Notes on net spin moments per atom in crystals of four elements

Calculated net spin moments per atom for 12 crystals of four elements (revPBE, SIESTA). Structures were relaxed beforehand with LDA. Unlike the other columns, the mean atomic mass follows from the formula alone.

```
crystal             net moment per atom (μB)  mean atomic mass (u)
FeCoIrSi (F-43m)                         1.2                 83.77
Fe3CoNiPt (P3m1)                         1.7                 80.04
Cs2Co3SN2 (P6/mmm)                       0.8                 62.84
FeCoRuSi (F-43m)                         1.1                 60.98
Ba2LaRu3O9 (P-3m1)                       0.3                 57.38
Ba2LaFe3O9 (P-3m1)                       0.7                 48.34
La2TiFeO6 (P4/mmm)                       0.2                 47.75
HfTiFe2O6 (R3)                           0.8                 43.40
TiMnIn2O6 (P-6m2)                        0.4                 42.84
Fe2CoNiB2 (Fmm2)                         0.8                 41.82
HfNbV2O8 (P2/m)                          0.2                 41.77
Ca2TiMnO6 (P4/mmm)                       0.3                 27.90
```

Most crystals with a higher mean atomic mass have a larger net spin moment per atom too, but the trend is not strict. Compare Ba2LaRu3O9 with Fe2CoNiB2: Ba2LaRu3O9 has the higher mean atomic mass (57.38 u against 41.82 u) but the smaller net spin moment per atom (0.3 μB against 0.8 μB). Averaged over the 5 crystals that contain cobalt, the net spin moment per atom is 1.1 μB. The remaining crystals average 0.4 μB.

These calculations do not show whether all of these crystals can be made. Some exist only on paper.